Each of the 17 point defects in crystals that contain gold in the table was calculated with PBEsol in Quantum ESPRESSO, and the table gives the resulting distance to the site's neighbours, change in volume per atom and substitution energy.

```
crystal	crystal structure	defect	mean distance to neighbours (Å)	change in volume (%)	substitution energy (eV)
Hf2Au	I4/mmm	Zr-doped, −0.75% biaxial strain in the (001) plane, cell of 27 atoms	3.0700	0.12	0.043
Zr3Au	Pm-3n	Ag-doped, cell of 32 atoms	3.0626	0.21	1.340
Mg5Au	R32	Cu-doped, cell of 24 atoms	3.0148	-0.28	1.424
LaInAu	P-62m	Ag-doped, cell of 27 atoms	2.9806	0.16	0.782
ScAu2	I4/mmm	Mg-doped, cell of 27 atoms	2.8700	-0.25	1.242
Ag5Au	P-3m1	Li-doped, cell of 24 atoms	2.8551	-0.47	-0.533
Ti3Au	Pm-3n	Li-doped, cell of 32 atoms	2.8428	0.14	3.030
AuPd	P4/mmm	Li-doped, cell of 32 atoms	2.7864	-0.39	-1.249
AuSn	NiAs type	Pt-doped, cell of 32 atoms	2.7747	-0.76	-0.676
MnAu	CsCl type	Cr-doped, cell of 32 atoms	2.7369	-0.66	1.423
NbAu3Te4	P-43m	Mg-doped, cell of 32 atoms	2.7361	1.36	-0.214
Au	bcc	Cu-doped, cell of 32 atoms	2.7157	-0.83	0.021
Zr2AuIrSn2	R3m	Ru-doped, cell of 24 atoms	2.7019	-0.01	1.376
AgAuF4	I4/mcm	K-doped, cell of 24 atoms	2.6499	3.88	-4.203
V3Au	Pm-3n	Ni-doped, cell of 32 atoms	2.5914	-1.39	-0.268
LaAuO2	P6_3/mmc	Pb-doped, cell of 32 atoms	2.4314	-0.21	6.875
Au2O3	Fdd2	N-doped, cell of 30 atoms	1.9492	0.43	2.970
```

Knowing the change in volume per atom of a crystal in this set says little about its substitution energy. Among these crystals, Pb-doped LaAuO2 has the highest substitution energy, 6.875 eV, and K-doped AgAuF4 has the lowest, -4.203 eV.